Crystals of space group R-3m that contain strontium compared by lattice parameter a, density, formation energy and band gap

Here we turn to 7 crystals of space group R-3m that contain strontium. Their lattice parameter a, density, formation energy and band gap, as calculated with rev-vdW-DF2 in CP2K 2026.2, are listed in the table that follows.

```
crystal,a (Å),density (g/cm³),formation energy (eV/atom),band gap (eV)
SrCaCl4,4.859,2.779,-2.67,4.947
SrCaBr4,5.158,3.862,-2.35,3.784
SrCN2,3.986,3.043,-0.95,2.965
Sr2N,3.846,3.543,-0.70,0.000
BaSr4,4.297,2.889,0.00,0.000
CsSr4,4.349,2.666,0.06,0.000
SrAs2C,5.074,3.041,0.22,0.704
```

On the whole, crystals with a higher formation energy tend to have a smaller band gap, although the trend is not without exceptions. Looking closely, SrAs2C and Sr2N do not fit the pattern. The formation energy is 0.22 eV/atom for SrAs2C and −0.70 eV/atom for Sr2N, while the band gap is 0.704 eV for SrAs2C and 0.000 eV for Sr2N, so the band gap of SrAs2C is larger.